Results for crystals of three elements: volumes per atom

For 12 crystals of three elements, I calculated the volumes per atom with PBEsol in the unnamed plane-wave code, and the results are in the table below. As for the mean atomic mass, that is taken from the formula rather than calculated.

| crystal | structure | mean atomic mass (u) | volume per atom (Å³) |
|---|---|---|---|
| TiCrO4 | Pmn2_1 | 27.31 | 10.7 |
| Mn3CuO4 | Fmmm | 36.54 | 10.9 |
| Sc3GeC2 | P6_3/mmc | 38.59 | 15.1 |
| SrNiCl6 | R-3m | 44.88 | 23.2 |
| Al3NiRu | I4mm | 48.14 | 13.0 |
| Ti3Ni4Si | Pm | 50.81 | 12.6 |
| YMgGe | P6_3/mmc | 61.95 | 21.0 |
| Ti3TaMn4 | Pmmm | 68.04 | 13.0 |
| Ge2TeS | Pmmn | 76.23 | 22.6 |
| HfW4C5 | R-3m | 97.39 | 10.6 |
| Cd3HgSe4 | R-3m | 106.71 | 22.4 |
| Ni2Pt7Ir | Cm | 167.52 | 14.1 |

Between the mean atomic mass and the volume per atom there is no clear connection in these results. Of all the crystals here, SrNiCl6 has the largest volume per atom (23.2 Å³) and HfW4C5 the smallest (10.6 Å³).